For 10 crystals that contain potassium I have computed the Poisson's ratio, shear modulus, formation energy and transverse speed of sound with MACE-MPA-0+D3(BJ), using MACE 0.3.16. The results are collected in the table below.

| crystal | structure | Poisson's ratio | shear modulus (GPa) | formation energy (eV/atom) | transverse speed of sound (km/s) |
|---|---|---|---|---|---|
| KNaTa2O6 | R3 | 0.271 | 40.1 | -2.816 | 2.56 |
| K2LaScTe4 | C2/m | 0.245 | 17.4 | -1.356 | 1.93 |
| KNa5Sb2O8 | P2 | 0.270 | 38.7 | -1.889 | 3.02 |
| Rb2KNaS6 | Cm | 0.319 | 8.5 | -0.907 | 1.81 |
| K2LaAlTe4 | C2/m | 0.270 | 16.6 | -1.015 | 1.89 |
| KLiTa2O6 | Cmmm | 0.200 | 102.2 | -2.816 | 3.90 |
| KLaHfSnO6 | P4/mmm | 0.272 | 88.7 | -2.963 | 3.58 |
| K3Na3Sb2O8 | P2 | 0.347 | 20.3 | -1.807 | 2.28 |
| KBiS2 | R-3m | 0.252 | 23.7 | -0.948 | 2.21 |
| KLaHfSnO6 | P4mm | 0.271 | 90.1 | -2.970 | 3.60 |

There is a tendency, though not a strict one, for the transverse speed of sound to decrease as the formation energy increases. A counterexample: KLiTa2O6 (formation energy -2.816 eV/atom, transverse speed of sound 3.90 km/s) and KLaHfSnO6 (P4/mmm) (formation energy -2.963 eV/atom, transverse speed of sound 3.58 km/s). The formation energy of KLiTa2O6 is higher, yet its transverse speed of sound is higher. The highest formation energy in the table belongs to Rb2KNaS6 and the lowest to KLaHfSnO6 (P4mm). Averaged over the 6 crystals that contain oxygen, the formation energy is -2.543 eV/atom. For the remaining crystals the mean is -1.056 eV/atom.